Calculated mean nearest-neighbour distance, formation energy, density and minimum direct gap for crystals of four elements

For 9 crystals of four elements, mean nearest-neighbour distance, formation energy, density and minimum direct gap were computed with PBE, using VASP, and are collected below.

| crystal | structure | mean nearest-neighbour distance (Å) | formation energy (eV/atom) | density (g/cm³) | minimum direct gap (eV) |
|---|---|---|---|---|---|
| Al2GaSb2As | P3m1 | 2.5877 | −0.2314 | 4.4 | 0.280 |
| Si2SnCO8 | Pmmm | 1.7494 | −1.2859 | 5.0 | 0.320 |
| Na4CuAuP2 | C2/m | 2.6277 | −0.4448 | 4.1 | 0.567 |
| Cu6TeSCl2 | C2 | 2.3211 | −0.1421 | 5.4 | 0.709 |
| CaZrFe2O6 | R32 | 2.0043 | −2.1464 | 5.0 | 0.821 |
| MgBiSbSe4 | C2/m | 2.7067 | −0.5886 | 5.6 | 1.101 |
| Sr2ScNbO6 | Pmm2 | 2.1112 | −3.0905 | 4.9 | 1.747 |
| GaIn2BiO6 | R3 | 2.1008 | −1.4733 | 7.5 | 2.393 |
| Sr2MgWO6 | I4/m | 2.0915 | −2.7719 | 6.2 | 3.001 |

Set side by side, minimum direct gap and density mostly move in the same direction, a larger minimum direct gap going with a higher density. Not every pair follows the tendency. The minimum direct gap of Sr2ScNbO6 is larger than that of Cu6TeSCl2 (1.747 eV versus 0.709 eV), while its density of 4.9 g/cm³ is lower than the 5.4 g/cm³ of Cu6TeSCl2.

Densities here are likely slightly too low, since PBE usually gives volumes slightly larger than measured.